## Calculated substitution energy and change in volume per atom of point defects in crystals that contain silicon

Table contents: substitution energy and change in volume per atom of 16 point defects in crystals that contain silicon, from PET-MAD-S 1.6 calculations performed with UPET 0.3.1.

\begin{tabular}{lrrrr}
\hline
crystal & crystal structure & defect & substitution energy (eV) & change in volume (\%) \\
\hline
RhSi & P2\_13 & As-doped, cell of 32 atoms & 1.56 & 1.080 \\
BaSi2 & P4\_332 & Rb-doped, cell of 24 atoms & 1.36 & 0.340 \\
Ti5Si3 & P6\_3/mcm & Ga-doped, cell of 32 atoms & 0.85 & 0.529 \\
LaPt3Si & P4mm & Ga-doped, cell of 30 atoms & 0.81 & 0.450 \\
Ti4Si3Ge & Fmmm & Ta-doped, cell of 32 atoms & 0.77 & 0.415 \\
Si7C & P-43m & Li-doped, cell of 32 atoms & 0.76 & -0.872 \\
Hf5Si3 & P6\_3/mcm & Ga-doped, cell of 32 atoms & 0.73 & 0.454 \\
NiSi2 & fluorite & Cd-doped, cell of 48 atoms & 0.55 & 1.194 \\
CoSi2 & fluorite & As-doped, cell of 24 atoms & 0.54 & 1.069 \\
SiGe & Pmma & As-doped, cell of 32 atoms & 0.30 & 0.171 \\
SrSi2 & P4\_332 & Sb-doped, cell of 24 atoms & 0.22 & 3.423 \\
Si5Ge & C2/m & As-doped, cell of 36 atoms & 0.07 & -0.091 \\
Pd2Si & P-62m & Ga-doped, cell of 27 atoms & -0.06 & 0.446 \\
SrAuSi3 & I4mm & As-doped, cell of 25 atoms & -0.06 & 1.437 \\
SiSn & Ama2 & Ge-doped, cell of 32 atoms & -0.30 & 0.336 \\
W2MoSi4Ge2 & Fmm2 & V-doped, cell of 27 atoms & -0.34 & -0.736 \\
\hline
\end{tabular}

Change in volume per atom and substitution energy show no systematic correlation here. As-doped RhSi has the highest substitution energy in the table (1.56 eV), and V-doped W2MoSi4Ge2 has the lowest substitution energy (−0.34 eV). For As-doped RhSi and As-doped CoSi2, change in volume per atom agrees closely (1.080 % against 1.069 %), but substitution energy does not (1.56 eV against 0.54 eV). Only neutral defects are considered. Atoms added or removed are taken from or returned to the pure elements.